Table of density, mean nearest-neighbour distance and band gap for crystals of space group Amm2

Below are 10 crystals of space group Amm2 with their density, mean nearest-neighbour distance and band gap, each calculated with TPSS using VASP.

<table>
<tr><th>crystal</th><th>density (g/cm³)</th><th>mean nearest-neighbour distance (Å)</th><th>band gap (eV)</th></tr>
<tr><td>NiPd5Ge3</td><td>10.306</td><td>2.476</td><td>0.000</td></tr>
<tr><td>ScPb2BiO6</td><td>8.541</td><td>2.142</td><td>0.000</td></tr>
<tr><td>WMo5C6</td><td>9.775</td><td>2.197</td><td>0.000</td></tr>
<tr><td>ZrHf3N2</td><td>11.660</td><td>2.231</td><td>0.000</td></tr>
<tr><td>GaIn3AsN3</td><td>6.266</td><td>2.142</td><td>0.000</td></tr>
<tr><td>BaCaSn2O6</td><td>6.085</td><td>2.165</td><td>1.145</td></tr>
<tr><td>Al2GaInP4</td><td>3.425</td><td>2.395</td><td>1.454</td></tr>
<tr><td>BaCaTi2O6</td><td>4.978</td><td>2.062</td><td>2.043</td></tr>
<tr><td>BaCaZr2O6</td><td>5.174</td><td>2.166</td><td>3.467</td></tr>
<tr><td>BaCaHf2O6</td><td>7.364</td><td>2.165</td><td>3.804</td></tr>
</table>

As a rule, the density is lower where the band gap is larger, with some exceptions. Against the trend, the density of BaCaHf2O6 is higher than that of Al2GaInP4, 7.364 g/cm³ against 3.425 g/cm³, although its band gap is larger, 3.804 eV against 1.454 eV. In the series BaCaTi2O6 4.978 g/cm³, BaCaZr2O6 5.174 g/cm³, BaCaHf2O6 7.364 g/cm³, one element moves down its group of the periodic table, and the density rises at each step.